For 8 crystals that contain aluminium, I calculated the density and volume per atom with HSE06 in the unnamed plane-wave code, and the results are in the table below. Only the mean atomic mass is not a result of the calculations, since it follows from the formula.

| crystal | structure | density (g/cm³) | volume per atom (Å³) | mean atomic mass (u) |
|---|---|---|---|---|
| TiAl2 | Cmcm | 3.53 | 15.968 | 33.94 |
| ScAlN2 | Cmmm | 3.24 | 12.796 | 24.99 |
| Al4Ni3Ag | Im-3m | 6.33 | 12.860 | 48.98 |
| AlCuO2 | R-3m | 5.11 | 9.958 | 30.63 |
| AlInSe2 | Pmmm | 5.19 | 23.974 | 74.94 |
| Al2Se3 | I4_1md | 3.45 | 27.994 | 58.18 |
| Al5Pd | I4/mcm | 3.97 | 16.841 | 40.22 |
| ScAl3N4 | Amm2 | 3.21 | 11.763 | 22.74 |

Al2Se3 has the largest volume per atom in the table, at 27.994 Å³, and AlCuO2 the smallest, at 9.958 Å³. Where the mean atomic mass is higher, the volume per atom tends to be larger too. Against this, Al4Ni3Ag has a higher mean atomic mass than TiAl2 (48.98 u against 33.94 u), while its volume per atom is smaller: 12.860 Å³ against 15.968 Å³.